Films that contain oxygen: minimum direct gap and ionisation energy

Calculations with revPBE+D3(BJ) in GPAW gave the minimum direct gap and ionisation energy of 6 films that contain oxygen, which are listed here. The calculations used structures previously relaxed with PBEsol.

```
crystal,crystal structure,film,minimum direct gap (eV),ionisation energy (eV)
Bi2SeO2(101),I4/mmm,3.7 Å,1.95,4.7
GaInCu2O4(10-10),P-3m1,5.4 Å,0.99,4.9
MgZnO2(010),Pmmn,6.4 Å,2.33,5.0
Mg5Zn5Se6O4(11-20),–,"10 Å, O at the surface",1.91,5.2
AlGaO3(10-11),R-3,16.1 Å,2.88,6.9
SiGeO4(100),P-42_1m,6.5 Å,3.15,8.4
```

Where the minimum direct gap is larger, the ionisation energy is usually higher as well. Bi2SeO2(101) and GaInCu2O4(10-10) run against this tendency: Bi2SeO2(101) has the larger minimum direct gap (1.95 eV against 0.99 eV), yet its ionisation energy is lower (4.7 eV against 4.9 eV). At 8.4 eV, the ionisation energy of SiGeO4(100) is the highest in the set. That of Bi2SeO2(101), 4.7 eV, is the lowest.